For 10 crystals of four elements, the Debye temperature, volume per atom and elastic constant C13 were calculated with PET-MAD-S 1.6. The calculations were run in UPET 0.3.1, and the results are collected in the table.

| crystal | elastic Debye temperature (K) | volume per atom (Å³) | C13 (GPa) |
|---|---|---|---|
| Li2SbPO6 (R-3) | 819 | 8.73 | 136.6 |
| ZrNbCN (P3m1) | 680 | 11.69 | 133.0 |
| GaCuSeS (P3m1) | 280 | 20.62 | 43.6 |
| Zn3TeSeS (P3m1) | 278 | 23.50 | 33.2 |
| Zn3Cd5SeS7 (R3m) | 241 | 23.52 | 43.1 |
| Al2GaIn2Sb5 (R3m) | 226 | 31.53 | 25.7 |
| Y2PdPtBi2 (R3m) | 221 | 24.92 | 63.5 |
| BaNa4S2Cl2 (P4/mmm) | 215 | 29.77 | 15.2 |
| Cd4TeSeS2 (P3m1) | 190 | 28.45 | 36.6 |
| Lu4AsPSe3 (P-6m2) | 186 | 25.67 | 24.9 |

The highest Debye temperature in the table is found for Li2SbPO6 (819 K), the lowest for Lu4AsPSe3 (186 K). When the crystals are compared by volume per atom, those with the larger values are mostly found to have a lower Debye temperature. An exception is found for Al2GaIn2Sb5 and Lu4AsPSe3: the volume per atom of Al2GaIn2Sb5 is larger (31.53 Å³ against 25.67 Å³), yet its Debye temperature is higher (226 K against 186 K). A mean Debye temperature of 235 K is found for the 5 crystals that contain selenium, compared with 432 K for the rest.